This table covers 10 point defects in crystals that contain copper. The density of states near the Fermi level and defect formation energy shown for each were computed with r2SCAN, and the runs were done in VASP.

| crystal | crystal structure | defect | DOS within 0.4 eV of the Fermi level (states/eV per atom) | defect formation energy (eV) |
|---|---|---|---|---|
| AlCu3Ag3Sn | Pm | Al-on-Cu antisite (site 3 of 3), cell of 32 atoms | 0.25 | −0.1 |
| SrCu2O3 | Cmmm | Li interstitial, cell of 37 atoms | 0.30 | −1.4 |
| In3Cu8Ag | R3m | Cu vacancy (site 2 of 4), cell of 35 atoms | 0.37 | 0.9 |
| NaCu2 | cubic Laves | Cu vacancy, cell of 47 atoms | 0.26 | 0.8 |
| Cu3AsS4 | P-43m | As-on-S antisite, cell of 32 atoms | 0.38 | 1.1 |
| NaCu4S4 | P-3m1 | S-on-Cu antisite (3-fold site), cell of 36 atoms | 0.23 | 2.3 |
| Ti3Ta3Cu2Ru4 | P-3m1 | Ti vacancy (8-fold site), cell of 35 atoms | 0.48 | 2.5 |
| Cu2AuPd6Sn3 | Pmmm | Cu-on-Sn antisite (next to 2 Au, 2 Cu and 8 Pd), cell of 24 atoms | 0.33 | 0.4 |
| TiAl2NiCu4 | Pmmm | Ni-on-Al antisite (next to 2 Al, 8 Cu and 2 Ti), cell of 32 atoms | 0.58 | 0.0 |
| BaCuAs | P6_3/mmc | As vacancy, cell of 23 atoms | 0.37 | 3.8 |

Sorting the crystals by density of states near the Fermi level does not put them in any recognizable order of defect formation energy. The defect formation energy spans from −1.4 eV for the Li interstitial in SrCu2O3 to 3.8 eV for the As vacancy in BaCuAs.

The defects are neutral, and their energies are for atoms exchanged with the pure elements.